Here are calculated shear modulus and minimum direct gap for 8 crystals of four elements. The calculations were done with PBE in VASP 6.6.1.

```json
[
  {"crystal": "Zn4CdSeS4", "structure": "R3m", "shear modulus (GPa)": 26.45, "minimum direct gap (eV)": 0.69},
  {"crystal": "SrLi3InTe4", "structure": "P-43m", "shear modulus (GPa)": 8.05, "minimum direct gap (eV)": 0.96},
  {"crystal": "SiGe2SnO8", "structure": "Cmm2", "shear modulus (GPa)": 122.08, "minimum direct gap (eV)": 1.40},
  {"crystal": "YScIn2N4", "structure": "C2/m", "shear modulus (GPa)": 86.67, "minimum direct gap (eV)": 1.96},
  {"crystal": "Ba2BiSbO6", "structure": "Fm-3m", "shear modulus (GPa)": 58.82, "minimum direct gap (eV)": 2.71},
  {"crystal": "Sc2SnPbO6", "structure": "R-3", "shear modulus (GPa)": 56.50, "minimum direct gap (eV)": 3.30},
  {"crystal": "La2AlGaO6", "structure": "R-3", "shear modulus (GPa)": 78.38, "minimum direct gap (eV)": 4.42},
  {"crystal": "KNaGeF6", "structure": "F-43m", "shear modulus (GPa)": 17.28, "minimum direct gap (eV)": 5.69}
]
```

Knowing the shear modulus of a crystal here tells you little about its minimum direct gap. Minimum direct gap ranges from 0.69 eV for Zn4CdSeS4 up to 5.69 eV for KNaGeF6.